For 12 crystals that contain copper, the elastic constant C13, elastic constant C11, Young's modulus and Poisson's ratio were computed with UPET using PET-OMAD-S. The values are collected in the table below.

| crystal | structure | C13 (GPa) | C11 (GPa) | Young's modulus (GPa) | Poisson's ratio |
|---|---|---|---|---|---|
| SrCu2Si2 | I4/mmm | 52.42 | 169.9 | 144.8 | 0.2192 |
| SrCuPdGe2 | I-4m2 | 62.69 | 140.2 | 94.9 | 0.3026 |
| KIn6Cu4 | P-6m2 | 41.00 | 85.8 | 64.5 | 0.3064 |
| CdCu5 | P6/mmm | 78.89 | 185.7 | 125.2 | 0.3270 |
| LiCu2 | CdI2 type | 35.59 | 163.7 | 86.4 | 0.3317 |
| Cu3PS4 | I-42m | 79.83 | 121.4 | 91.5 | 0.3363 |
| CuSe3 | P4/mmm | 0.36 | 148.1 | 32.8 | 0.3414 |
| InCuAg2 | P-6m2 | 70.76 | 129.8 | 86.5 | 0.3476 |
| ZrZnCu2Se4 | I-4 | 60.05 | 79.4 | 41.8 | 0.3959 |
| CuScO2 | P6_3/mmc | 103.04 | 202.3 | 85.4 | 0.4004 |
| Ga3Cu2 | P-3m1 | 62.61 | 103.6 | 30.9 | 0.4385 |
| ZrTaCu2 | P-6m2 | 98.63 | 144.4 | 48.4 | 0.4395 |

No crystal in the table exceeds ZrTaCu2 in Poisson's ratio (0.4395), and none falls below SrCu2Si2 (0.2192). A higher Poisson's ratio generally goes along with a lower Young's modulus in this table. The tendency is not without exceptions. Thus Cu3PS4 has a higher Poisson's ratio than KIn6Cu4 (0.3363 against 0.3064), yet its Young's modulus is higher: 91.5 GPa compared with 64.5 GPa. A further exception is provided by CuScO2 and CuSe3. Although CuScO2 has the higher Poisson's ratio (0.4004 against 0.3414), its Young's modulus is higher than that of CuSe3 (85.4 GPa against 32.8 GPa). Despite an almost equal Poisson's ratio, 0.3414 for CuSe3 and 0.3476 for InCuAg2, the two crystals show a distinctly different Young's modulus: 32.8 GPa and 86.5 GPa, respectively.